# Point defects in crystals that contain oxygen, calculated density of states near the Fermi level and maximum atomic spin moment

Below are density of states near the Fermi level and maximum atomic spin moment of 15 point defects in crystals that contain oxygen. All values were calculated with r2SCAN in the unnamed code. Structures had been relaxed with PBEsol before these calculations.

| crystal | crystal structure | defect | DOS within 0.4 eV of the Fermi level (states/eV per atom) | max. spin moment of an atom (μB) |
|---|---|---|---|---|
| Sr3Fe2CuO6 | P4/mmm | O vacancy (next to 2 Fe), cell of 47 atoms | 0.2 | 3.2 |
| NbVO4 | P2_1/c | Nb vacancy, cell of 35 atoms | 0.2 | 1.3 |
| LiTi2O4 | Imm2 | Mo-doped, cell of 35 atoms | 0.2 | 0.9 |
| In2CuO4 | spinel | Ge-doped, cell of 28 atoms | 0.3 | 0.6 |
| MnInO3 | P6_3/mmc | Mn vacancy, cell of 29 atoms | 0.1 | 3.1 |
| TiV3O8 | P2/m | 8.33% Sc | 0.4 | 0.9 |
| MnCrO4 | Cmmm | Mn vacancy, cell of 23 atoms | 0.2 | 2.3 |
| KLaTaFeO6 | P4mm | 16.7% N | 0.1 | 3.1 |
| TiAlO3 | R3c | Ti vacancy, cell of 39 atoms | 0.2 | 0.5 |
| Sr3ZrTiRuO9 | P3m1 | 11.1% La | 0.2 | 1.0 |
| Cr2GaAuO4 | C2/m | 12.5% Rh, −1% biaxial strain in the (001) plane | 0.1 | 2.4 |
| Sr2CrO4 | I4/mmm | Fe-doped, cell of 35 atoms | 0.3 | 3.1 |
| CdNi2O4 | I4_1/a | Al-doped, cell of 28 atoms | 0.3 | 1.0 |
| LiCo2O4 | Imma | Cu-doped, cell of 28 atoms | 0.4 | 2.7 |
| CoO | R-3m | Li-doped, cell of 28 atoms | 0.4 | 2.5 |

Here the density of states near the Fermi level says little about the maximum atomic spin moment. The 4 crystals that contain titanium have a mean maximum atomic spin moment of 0.8 μB, the others one of 2.3 μB. The maximum atomic spin moment is largest for the O vacancy in Sr3Fe2CuO6, at 3.2 μB, and smallest for the Ti vacancy in TiAlO3, at 0.5 μB.